Listed here are 10 crystals of space group R3 together with their lattice parameter a and minimum optical phonon frequency, each obtained from a PBE+D3(BJ) calculation in GPAW 26.7.0.

```
crystal   a (Å)  min. optical phonon at Γ (cm⁻¹)
TiPbBr6   7.046                             26.7
TiPbI6    7.422                             27.8
TiPbCl6   6.779                             35.4
ZnGeBr6   6.440                             59.3
HfCdCl6   6.487                             40.9
SnPbI6    7.561                             28.9
Hf3TeSe5  6.490                             56.8
Li3SI     6.562                             39.6
YScCl6    6.574                             61.9
BiSbI6    7.460                             35.2
```

No crystal here exceeds YScCl6 in minimum optical phonon frequency, and none falls below TiPbBr6, whose value of 26.7 cm⁻¹ compares with 61.9 cm⁻¹ for YScCl6. On the whole, the lattice parameter a runs against the minimum optical phonon frequency. Where the minimum optical phonon frequency is higher, the lattice parameter a is usually smaller. Not every pair follows it, however. For YScCl6 the minimum optical phonon frequency is 61.9 cm⁻¹ and for HfCdCl6 it is 40.9 cm⁻¹, so YScCl6 has the higher minimum optical phonon frequency, but its lattice parameter a of 6.574 Å is larger than the 6.487 Å found for HfCdCl6.